Band gap and electron affinity of films with (001) faces

In this example we look at 16 films with (001) faces. For each of them the table gives the band gap and electron affinity, all calculated with PBE using VASP 6.6.1.

\begin{tabular}{lrrrr}
\hline
crystal & crystal structure & film & band gap (eV) & electron affinity (eV) \\
\hline
LiH(001) & rock salt & 22.1 Å & 2.40 & 1.7 \\
PbSe(001) & rock salt & 15.5 Å & 0.76 & 3.8 \\
NaSb(001) & P2\_1/c & 16.7 Å & 0.67 & 2.8 \\
Si(001) & C2/m & 11.1 Å, H-capped & 1.08 & 3.9 \\
CaSe(001) & rock salt & 11.8 Å & 2.23 & 2.6 \\
BaSiN2(001) & Cmce & 7.7 Å & 1.62 & 1.4 \\
Sc2InN3(001) & Immm & 14.5 Å & 0.36 & 3.4 \\
HfO2(001) & rutile & 6.4 Å & 4.17 & 2.3 \\
MgH2(001) & rutile & 12.0 Å & 3.39 & 2.1 \\
K2Au2GeSe4(001) & Fddd & 11.8 Å & 1.50 & 3.4 \\
BaO2(001) & I4/mmm & 13.8 Å & 2.43 & 2.0 \\
ZnO(001) & rock salt & 8.7 Å & 0.68 & 4.5 \\
TiO2(001) & I4\_1/amd & 14.6 Å & 1.42 & 4.8 \\
CdSb(001) & Pbca & 8.7 Å & 0.70 & 3.8 \\
PbS(001) & rock salt & 18.1 Å & 1.15 & 3.3 \\
SnSe2(001) & Fd-3m & 11.1 Å & 0.25 & 5.4 \\
\hline
\end{tabular}

The band gap and the electron affinity generally move in opposite directions here: where the band gap is larger, the electron affinity is usually smaller. Not every pair follows the trend, however. TiO2(001) has a larger band gap than NaSb(001), with 1.42 eV compared with 0.67 eV, but its electron affinity of 4.8 eV is larger than the 2.8 eV of NaSb(001). Looking only at the band gap, we could hardly tell NaSb(001) (0.67 eV) from ZnO(001) (0.68 eV). Their electron affinity, on the other hand, is clearly different, with 2.8 eV and 4.5 eV.